Computed defect formation energy and maximum shift of a host atom for silicon vacancies

The table below lists the defect formation energy and maximum shift of a host atom of 7 silicon vacancies, all calculated with PET-OMat-S in UPET.

| crystal | crystal structure | defect | defect formation energy (eV) | max. shift of a host atom (Å) |
|---|---|---|---|---|
| Si6GeC5 | R3 | Si vacancy (site 1 of 4), cell of 23 atoms | 4.447 | 0.74 |
| W2MoSi6 | C2/m | Si vacancy (next to 5 Si and 5 W), cell of 26 atoms | 2.287 | 0.12 |
| NbWSi4 | Cmmm | Si vacancy (next to 3 Nb, 5 Si and 2 W), cell of 35 atoms | 2.649 | 0.06 |
| WMoSi4 | Cmmm | Si vacancy (next to 3 Mo, 5 Si and 2 W), cell of 35 atoms | 2.147 | 0.11 |
| SnSiO4 | P-42_1m | Si vacancy, cell of 23 atoms | 12.864 | 0.21 |
| Si | R-3 | Si vacancy (site 1 of 2), −1% biaxial strain in the (0001) plane, cell of 31 atoms | 2.057 | 1.19 |
| PtIrSi2 | Pmc2_1 | Si vacancy (next to 4 Ir, 2 Pt and 2 Si), cell of 31 atoms | 2.603 | 0.13 |

The table spans defect formation energy values from 2.057 eV for the Si vacancy in Si up to 12.864 eV for the Si vacancy in SnSiO4. There is no obvious link between maximum shift of a host atom and defect formation energy among these crystals. Defects are treated as neutral, with energies taken relative to the pure elements as the source and sink of atoms.